### Poisson's ratio, mean nearest-neighbour distance and longitudinal speed of sound of crystals of two elements: calculated values

The table lists the Poisson's ratio, mean nearest-neighbour distance and longitudinal speed of sound of 8 crystals of two elements, as calculated at the CHGNet 0.3.0 level with the chgnet package. The mean atomic mass is not a result of the calculations but follows directly from the chemical formula.

```
crystal    structure  Poisson's ratio  mean atomic mass (u)  mean nearest-neighbour distance (Å)  longitudinal speed of sound (km/s)
LaZn       CsCl type            0.416                102.14                                3.254                               2.909
MgZr3     Cu3Au type            0.451                 74.49                                3.172                               3.974
YAu        CsCl type            0.452                142.94                                3.128                               2.939
DyAl2    cubic Laves            0.429                 72.15                                2.941                               3.992
HfV        CsCl type            0.443                114.72                                2.852                               4.196
MgTe     zinc blende            0.454                 75.95                                2.818                               4.198
CaPd5         P6/mmm            0.371                 95.36                                2.767                               4.110
CdS      zinc blende            0.436                 72.23                                2.572                               3.263
```

Within this table, the Poisson's ratio shows no recognisable trend with the longitudinal speed of sound. The highest Poisson's ratio in the table is found for MgTe (0.454), and the lowest for CaPd5 (0.371).